## Table of maximum atomic spin moment and degree of spin polarisation near the Fermi level for crystals of two elements

I ran r2SCAN calculations in VASP for 11 crystals of two elements, and the table gives the maximum atomic spin moment and degree of spin polarisation near the Fermi level that came out of them. Before these calculations, I relaxed the crystal structures with PBEsol. Unlike the other columns, the mean atomic mass follows from the formula alone.

```
crystal,structure,max. spin moment of an atom (μB),degree of spin polarisation (%),mean atomic mass (u)
MoO2,rutile,1.90,100.0,43
FeCo2,CdI2 type,2.71,61.7,58
MoO2,P4_2/mnm,1.85,100.0,43
CoMo,WC type,1.05,14.0,77
CoCu,CsCl type,1.79,64.8,61
GdRh2,cubic Laves,6.86,6.0,121
MnAu5,Cmmm,4.25,19.1,173
CrGe,P2_13,1.82,13.8,62
MnPd7,Cmmm,4.13,40.9,100
VO2,rutile,1.11,100.0,28
Co3Ni,P6_3/mmc,1.85,55.6,59
```

Of the crystals in the table, 3 contain oxygen. Their mean degree of spin polarisation near the Fermi level is 100.0 %, while the others average 34.5 %. As a tendency, the mean atomic mass falls as the degree of spin polarisation near the Fermi level rises in this table. MnAu5 and CrGe go against this: with 19.1 % against 13.8 %, MnAu5 has the higher degree of spin polarisation near the Fermi level, while its mean atomic mass (173 u) is higher than that of CrGe (62 u).